Calculated elastic constant C44, mean nearest-neighbour distance, longitudinal speed of sound and elastic constant C12 of crystals of space group R3m

7 crystals of space group R3m are listed below with their elastic constant C44, mean nearest-neighbour distance, longitudinal speed of sound and elastic constant C12. All values were calculated with LDA in CP2K.

```
crystal   C44 (GPa)  mean nearest-neighbour distance (Å)  longitudinal speed of sound (km/s)  C12 (GPa)
AlGaPN         55.6                                2.016                                7.00      73.75
AlBP2          65.5                                2.062                                8.91      47.85
AlInSbN        24.4                                2.135                                4.42      60.42
Ge5Sn2C        45.1                                2.311                                4.89      43.47
Si7Sn3         45.0                                2.429                                6.01      42.26
GeSe           47.0                                2.635                                4.20      30.04
GeSnTeSe       39.6                                2.823                                3.69      23.33
```

A higher elastic constant C12 mostly goes with a smaller mean nearest-neighbour distance in this table. Compare AlInSbN and AlBP2: elastic constant C12 60.42 GPa against 47.85 GPa, mean nearest-neighbour distance 2.135 Å against 2.062 Å. Despite the higher elastic constant C12, AlInSbN has the larger mean nearest-neighbour distance. Range of the mean nearest-neighbour distance: from 2.016 Å for AlGaPN to 2.823 Å for GeSnTeSe.